For 14 crystals that contain lanthanum, the table gives the mean nearest-neighbour distance and maximum zone-centre phonon frequency without LO shift as calculated with SevenNet-0 using SevenNet.

| crystal | structure | mean nearest-neighbour distance (Å) | max. phonon at Γ, no LO shift (cm⁻¹) |
|---|---|---|---|
| LaLuCu2O4 | C2/m | 1.95 | 673.06 |
| LaTaO4 | Pmn2_1 | 1.98 | 907.31 |
| La2LuAlO6 | Pm | 2.03 | 702.95 |
| LaTaSn2O6 | Pmm2 | 2.05 | 831.72 |
| CsLaTi2O6 | P4/mmm | 2.15 | 668.71 |
| La2LuAlO6 | P3m1 | 2.17 | 730.38 |
| CsLaTiNbO6 | F-43m | 2.19 | 674.14 |
| La2ZrPbO6 | R-3 | 2.23 | 608.43 |
| La2AgSi3Ge3 | Amm2 | 2.62 | 350.75 |
| La2GaPd2As | Imm2 | 2.74 | 191.63 |
| La2Ga5In5Ni | I-4m2 | 2.78 | 219.72 |
| La6MgInC2 | P4/mmm | 2.84 | 347.24 |
| La2FeMoPb2 | P-4m2 | 2.92 | 147.85 |
| La2TeS2 | P-3m1 | 2.96 | 208.25 |

The mean nearest-neighbour distance mostly falls as the maximum zone-centre phonon frequency without LO shift rises across the table. LaTaSn2O6 has a higher maximum zone-centre phonon frequency without LO shift than LaLuCu2O4 (831.72 cm⁻¹ against 673.06 cm⁻¹). Its mean nearest-neighbour distance, at 2.05 Å, is nevertheless larger than the 1.95 Å of LaLuCu2O4.

The calculations do not establish that each of these crystals can be made, and some exist only on paper.